## Table of volume per atom, density and minimum direct gap for crystals that contain magnesium

For 10 crystals that contain magnesium I ran TPSS calculations in VASP to get the volume per atom, density and minimum direct gap. The values are in the table. The mean atomic mass is fixed by the formula, so it is not part of the calculated results.

| crystal | volume per atom (Å³) | density (g/cm³) | mean atomic mass (u) | minimum direct gap (eV) |
|---|---|---|---|---|
| BaMg2Bi2 (P-3m1) | 34.4 | 5.828 | 120.8 | 0.664 |
| Mg2HfTiO6 (Fm-3m) | 12.3 | 5.018 | 37.1 | 1.231 |
| Mg3ZnTe4 (P-43m) | 32.9 | 4.095 | 81.1 | 2.064 |
| MgPbS2 (P-4m2) | 29.1 | 4.220 | 73.9 | 2.068 |
| MgZn2S3 (P3m1) | 20.9 | 3.330 | 41.9 | 2.447 |
| Sr2MgTeO6 (Fm-3m) | 12.6 | 5.558 | 42.3 | 2.548 |
| Mg4HfN4 (P-43m) | 13.2 | 4.646 | 36.9 | 2.668 |
| MgSe (P6_3mc) | 26.8 | 3.204 | 51.6 | 2.825 |
| MgHfO3 (R3c) | 11.5 | 7.272 | 50.2 | 5.312 |
| MgSO4 (I-4) | 18.0 | 1.855 | 20.1 | 5.956 |

Of all rows, BaMg2Bi2 shows the largest volume per atom, at 34.4 Å³. The smallest volume per atom belongs to MgHfO3, at 11.5 Å³. Where the mean atomic mass is higher, the volume per atom is usually larger too. The rule is not strict.

Compare MgHfO3 and MgSO4. The mean atomic mass of MgHfO3 is higher (50.2 u against 20.1 u), and still its volume per atom is smaller (11.5 Å³ against 18.0 Å³). Averaged over the 3 crystals that contain hafnium, the volume per atom is 12.3 Å³. For the rest it is 25.0 Å³.